Poisson's ratio, elastic constant C33 and formation energy of crystals of two elements

For 12 crystals of two elements we calculated the Poisson's ratio, elastic constant C33 and formation energy with PBEsol, using VASP. The results are collected in the table below.

| crystal | structure | Poisson's ratio | C33 (GPa) | formation energy (eV/atom) |
|---|---|---|---|---|
| Li2Ag | P6/mmm | 0.3232 | 114.0 | -0.152 |
| InP | wurtzite | 0.2934 | 130.0 | -0.199 |
| TaSe4 | P4/mcc | 0.2268 | 139.1 | -0.543 |
| Si5Pb | P3m1 | 0.2888 | 143.9 | 0.235 |
| CdS | NiAs type | 0.4072 | 146.5 | -0.492 |
| Ti2Ag | I4/mmm | 0.3342 | 155.1 | -0.080 |
| Ga2Au | CdI2 type | 0.3521 | 181.7 | -0.132 |
| CuPd3 | I4/mmm | 0.3661 | 239.6 | -0.053 |
| SnC | wurtzite | 0.2271 | 298.4 | 0.748 |
| Nb2Ru | I4/mmm | 0.3791 | 349.8 | -0.175 |
| NiRh3 | P-6m2 | 0.3295 | 449.8 | 0.075 |
| VPt | P4/mmm | 0.2563 | 457.4 | -0.584 |

At 457.4 GPa, the elastic constant C33 of VPt is the highest in the set. The lowest value, 114.0 GPa, belongs to Li2Ag. The data show no consistent trend linking the elastic constant C33 to the formation energy.